# Crystals that contain cadmium and their volume per atom, density and effective electron mass

The table we put together listed the volume per atom, density and effective electron mass of 9 crystals that contain cadmium, all calculated with PBEsol in Quantum ESPRESSO 7.5.

```
crystal     structure  volume per atom (Å³)  density (g/cm³)  electron mass (mₑ)
Mg4CdS5           R3m                 22.98             2.67               0.241
CdSn2Cl6        P-31m                 27.42             3.79               0.373
Zn2Cd3TeS4      I-4m2                 24.03             5.00               0.098
Ca3MgCdO5        Imm2                 12.64             4.43               0.375
ZnCdSnO4         Imma                 12.76             6.70               0.180
Cd5SeS4           R3m                 25.47             5.02               0.091
Mg2Zn3CdO6         Cm                 12.48             5.02               0.185
Zn2CdS3         I-4m2                 20.91             4.49               0.149
ZnCd2Hg2S5       Imm2                 23.83             5.93               0.056
```

As a tendency rather than a strict rule, the crystals with the larger effective electron masses had the lower densities. ZnCdSnO4 and Cd5SeS4 were among the cases that broke the trend. With 0.180 mₑ, ZnCdSnO4 had an effective electron mass that was larger than the 0.091 mₑ of Cd5SeS4, and still its density of 6.70 g/cm³ was higher than the 5.02 g/cm³ of Cd5SeS4. We grouped together the 5 crystals that contain zinc. Their density averaged 5.43 g/cm³, while the other crystals averaged 3.98 g/cm³.